Table of electron affinity and ionisation energy for films that contain indium

We consider 11 films that contain indium. Their electron affinity and ionisation energy were computed in SIESTA 5.4.2 at the PBEsol+D3(BJ) level and are listed below. The crystal structures had been relaxed beforehand with PBE.

| crystal | crystal structure | film | electron affinity (eV) | ionisation energy (eV) |
|---|---|---|---|---|
| GaInO3(100) | C2/m | 12.9 Å | 5.17 | 6.7 |
| AlInHgO4(11-20) | R3m | 8.4 Å | 5.05 | 6.1 |
| In2SeS2(100) | C2 | 9.9 Å | 5.02 | 6.0 |
| AlInCdO4(11-20) | R3m | 6.7 Å | 4.84 | 6.0 |
| GaIn3N4(010) | Cm | 5.2 Å | 4.74 | 5.2 |
| AlInAs2(11-20) | R3m | 6.3 Å | 4.65 | 5.1 |
| GaIn2SbAs2(010) | Imm2 | 13.1 Å | 4.03 | 4.5 |
| GaInAsP(11-20) | R3m | 12.4 Å | 3.97 | 5.0 |
| In5As2P3(11-20) | R3m | 8.6 Å | 3.89 | 5.0 |
| GaInP2(11-20) | R3m | 8.1 Å | 3.85 | 5.2 |
| InSb(10-10) | wurtzite | 4.0 Å | 3.65 | 4.8 |

Among these crystals, the electron affinity of GaInO3(100) is largest, namely 5.17 eV. That of InSb(10-10) is smallest, namely 3.65 eV. Crystals with a higher ionisation energy tend to have a larger electron affinity as well. The rule is not strict. Compare GaInP2(11-20) and GaIn2SbAs2(010). The ionisation energy of GaInP2(11-20) is higher, at 5.2 eV against 4.5 eV. Yet its electron affinity is smaller: 3.85 eV against 4.03 eV. The mean electron affinity is 5.02 eV among the 3 crystals that contain oxygen. It is 4.22 eV among all other entries.